# Calculated density of states near the Fermi level and Fermi velocity of crystals of space group P4mm

Calculated density of states near the Fermi level and Fermi velocity are given for 9 crystals of space group P4mm. The calculations used PBEsol and were run in Quantum ESPRESSO 7.5. The input structures were relaxed with PBE prior to this work. The mean atomic mass requires no calculation beyond the formula of each crystal.

\begin{tabular}{lrrr}
\hline
crystal & DOS within 0.2 eV of the Fermi level (states/eV per atom) & mean Fermi velocity (×10⁵ m/s) & mean atomic mass (u) \\
\hline
TiAlCoNi & 0.9 & 2.553 & 48.12 \\
CoNi2Cu & 1.1 & 2.605 & 59.97 \\
PtRuSiGe & 0.4 & 4.466 & 99.22 \\
TiCo2Pd & 1.1 & 2.135 & 68.04 \\
TaAlCoNi & 0.7 & 3.562 & 81.39 \\
NiPtRu2 & 1.2 & 3.663 & 113.98 \\
IrRuSiGe & 0.5 & 4.751 & 98.50 \\
TiFe2Pd & 0.8 & 2.527 & 66.49 \\
NbAlCoNi & 0.7 & 3.243 & 59.38 \\
\hline
\end{tabular}

The highest Fermi velocity in the table belongs to IrRuSiGe (4.751 ×10⁵ m/s), the lowest to TiCo2Pd (2.135 ×10⁵ m/s). A higher Fermi velocity mostly goes with a higher mean atomic mass in this set. The tendency does not hold for NbAlCoNi compared with TiCo2Pd. With a higher Fermi velocity (3.243 ×10⁵ m/s, against 2.135 ×10⁵ m/s for TiCo2Pd), NbAlCoNi has a lower mean atomic mass, 59.38 u against 68.04 u. A mean Fermi velocity of 4.293 ×10⁵ m/s is found for the 3 crystals that contain ruthenium, and one of 2.771 ×10⁵ m/s for the rest.